## Barium-doped crystals: computed distance to the site's neighbours, change in volume per atom and substitution energy

The table below lists distance to the site's neighbours, change in volume per atom and substitution energy for 15 barium-doped crystals, all calculated with PBEsol in the unnamed code.

| crystal | crystal structure | defect | mean distance to neighbours (Å) | change in volume (%) | substitution energy (eV) |
|---|---|---|---|---|---|
| K2Ag8Te3Se3 | Pmm2 | Ba-doped, cell of 32 atoms | 3.8771 | −0.116 | −1.99 |
| ThWB4 | Cmmm | Ba-doped, cell of 24 atoms | 2.9388 | 1.880 | 3.21 |
| CaAl2Ni3 | P6/mmm | Ba-doped, cell of 36 atoms | 3.2186 | 1.737 | 1.11 |
| Na2Ge3P3 | C2/m | Ba-doped, cell of 32 atoms | 3.4337 | 1.951 | −0.59 |
| LaTaO4 | Cmc2_1 | Ba-doped, cell of 24 atoms | 2.7748 | 1.464 | 3.76 |
| SrNb3O6 | R3m | Ba-doped, cell of 70 atoms | 2.6754 | 0.373 | 0.11 |
| CaPdBN | P4/nmm | Ba-doped, cell of 64 atoms | 2.7473 | 1.357 | 1.09 |
| SrPt3P | P4/nmm | Ba-doped, cell of 30 atoms | 3.3086 | 1.102 | 0.35 |
| SrGa2Te4 | Cccm | Ba-doped, cell of 28 atoms | 3.5050 | 1.552 | −0.27 |
| LaYO3 | R32 | Ba-doped, cell of 30 atoms | 2.6646 | 2.694 | 4.26 |
| SrTe | rock salt | Ba-doped, cell of 32 atoms | 3.3781 | 1.019 | −0.01 |
| La3Ag4Sn4 | Immm | Ba-doped, cell of 33 atoms | 3.3779 | 1.254 | 0.74 |
| EuCd2As2 | P-3m1 | Ba-doped, cell of 30 atoms | 3.1786 | 2.001 | 0.14 |
| La2O3 | Ia-3 | Ba-doped, cell of 40 atoms | 2.6332 | 1.065 | 4.15 |
| MgO2 | Pa-3 | Ba-doped, cell of 48 atoms | 2.5294 | 4.748 | 1.48 |

The highest substitution energy in the table belongs to Ba-doped LaYO3, at 4.26 eV, and the lowest to Ba-doped K2Ag8Te3Se3, at −1.99 eV. In most cases a higher substitution energy goes along with a smaller distance to the site's neighbours. Compare Ba-doped CaAl2Ni3 with Ba-doped SrNb3O6: Ba-doped CaAl2Ni3 has the higher substitution energy, 1.11 eV against 0.11 eV, and still its distance to the site's neighbours is larger, 3.2186 Å against 2.6754 Å. If we split the table, the 4 crystals that contain lanthanum come to 3.23 eV on average for substitution energy, and the remaining ones to 0.42 eV.

All defects here are neutral. Energies refer to atoms exchanged with the pure elements.